Below are PBE values of outward shift of the neighbours and maximum shift of a host atom for 12 point defects in crystals that contain sulfur, obtained with GPAW 26.7.0.

| crystal | crystal structure | defect | mean outward shift of neighbours (Å) | max. shift of a host atom (Å) |
|---|---|---|---|---|
| NbSF2 | P4/mmm | Nb vacancy, cell of 31 atoms | 0.21 | 2.3 |
| CdS | wurtzite | S vacancy, cell of 35 atoms | -0.26 | 0.6 |
| ZnS | wurtzite | S vacancy, cell of 35 atoms | -0.23 | 0.6 |
| NbTl3Se2S2 | Fmm2 | S vacancy, cell of 31 atoms | 0.13 | 0.4 |
| LiGaSeS | P3m1 | S vacancy, cell of 35 atoms | 0.33 | 0.4 |
| ZnIn2S4 | – | Zn vacancy, sheet, cell of 27 atoms | 0.14 | 0.3 |
| GeSeS | – | Se vacancy, sheet, cell of 35 atoms | 0.29 | 0.3 |
| Li4SiGeS6 | Cm | Li vacancy (site 1 of 2), cell of 35 atoms | -0.06 | 0.2 |
| KInS2 | R-3m | K vacancy, cell of 27 atoms | 0.02 | 0.1 |
| WSeS | – | S vacancy, sheet, cell of 35 atoms | -0.03 | 0.1 |
| GaInS3 | R32 | Ga vacancy, cell of 29 atoms | 0.01 | 0.1 |
| HfTeS | – | S-on-Te antisite, sheet, cell of 36 atoms | -0.04 | 0.1 |

The outward shift of the neighbours is largest for the S vacancy in LiGaSeS, at 0.33 Å, and smallest for the S vacancy in CdS, at -0.26 Å. The maximum shift of a host atom appears unrelated to the outward shift of the neighbours within this set. Averaged over the 4 crystals that contain selenium, the outward shift of the neighbours is 0.18 Å. The remaining crystals average -0.03 Å.